Values of work function, mean nearest-neighbour distance and density of states near the Fermi level for films that contain rhodium

With PBEsol in GPAW, the work function, mean nearest-neighbour distance and density of states near the Fermi level were calculated for 18 films that contain rhodium, and the table collects the results.

| crystal | crystal structure | film | work function (eV) | mean nearest-neighbour distance (Å) | DOS within 0.2 eV of the Fermi level (states/eV per atom) |
|---|---|---|---|---|---|
| Li2GaRh(110) | F-43m | 4.2 Å | 3.41 | 2.507 | 0.5 |
| YRh(110) | CsCl type | 7.2 Å | 3.74 | 2.863 | 0.6 |
| RhPb2(101) | I4/mcm | 6.6 Å | 4.08 | 2.750 | 0.6 |
| BaRh2As2(101) | I4/mmm | 11.5 Å | 4.11 | 2.576 | 0.5 |
| RhPb(10-10) | P6/mmm | 6.5 Å | 4.16 | 2.717 | 0.8 |
| Al4CuRh(100) | I422 | 9.0 Å | 4.39 | 2.477 | 0.4 |
| Rh3Si2(0001) | P-3m1 | 5.0 Å | 4.57 | 2.388 | 0.6 |
| Al3Rh(110) | P4/mmm | 8.0 Å | 4.61 | 2.606 | 0.5 |
| MnRh(110) | CsCl type | 12.7 Å | 4.62 | 2.557 | 1.0 |
| CoRh(11-20) | R-3m | 5.2 Å | 4.62 | 2.454 | 1.4 |
| RhGe(100) | Pnma | 11.3 Å | 4.65 | 2.448 | 0.6 |
| Nb2GaRh(110) | Pmmm | 9.3 Å | 4.73 | 2.685 | 0.7 |
| Rh3Te4(001) | C2/m | 17.8 Å | 4.76 | 2.592 | 0.7 |
| Fe2CoRh(110) | P4/mmm | 6.1 Å | 4.92 | 2.437 | 0.7 |
| FeRh(110) | CsCl type | 8.4 Å | 4.95 | 2.535 | 0.9 |
| PtRh(11-20) | R-3m | 6.8 Å | 4.98 | 2.616 | 1.9 |
| PdRh(110) | – | 8 Å, Pd at the surface | 5.20 | 2.650 | 1.8 |
| Rh3W(0001) | P6_3/mmc | 8.7 Å | 5.35 | 2.582 | 1.1 |

No crystal in the table exceeds the density of states near the Fermi level of PtRh(11-20) (1.9 states/eV per atom), and none falls below that of Al4CuRh(100) (0.4 states/eV per atom). As a tendency, crystals whose density of states near the Fermi level is higher also have a larger work function. The tendency does not hold for RhPb(10-10) and RhGe(100): the density of states near the Fermi level of RhPb(10-10) is higher (0.8 states/eV per atom against 0.6 states/eV per atom), but its work function, 4.16 eV, is smaller than that of RhGe(100), 4.65 eV. A further exception is CoRh(11-20). Its density of states near the Fermi level of 1.4 states/eV per atom is higher than that of Fe2CoRh(110) (0.7 states/eV per atom), yet its work function of 4.62 eV is smaller than the 4.92 eV of Fe2CoRh(110).